Crystals of space group Cmcm that contain tellurium and their density, maximum zone-centre phonon frequency without LO shift and formation energy

The table below lists the density, maximum zone-centre phonon frequency without LO shift and formation energy of 6 crystals of space group Cmcm that contain tellurium. All values were calculated with PBEsol in VASP 6.6.1.

| crystal | density (g/cm³) | max. phonon at Γ, no LO shift (cm⁻¹) | formation energy (eV/atom) |
|---|---|---|---|
| CuAuTe | 9.90 | 254.25 | 0.112 |
| AgAuTe | 9.75 | 190.51 | 0.072 |
| LiAuTe | 8.08 | 249.08 | −0.429 |
| Na2TeO4 | 3.63 | 813.02 | −1.379 |
| Li2TeO4 | 4.11 | 788.99 | −1.469 |
| MgTeO4 | 4.51 | 833.47 | −1.535 |

A tendency was apparent for the density to be higher in crystals whose formation energy was higher. This did not hold for Na2TeO4 and MgTeO4. The formation energy of Na2TeO4, −1.379 eV/atom, exceeded that of MgTeO4, −1.535 eV/atom, but the density of Na2TeO4 was lower, at 3.63 g/cm³ against 4.51 g/cm³.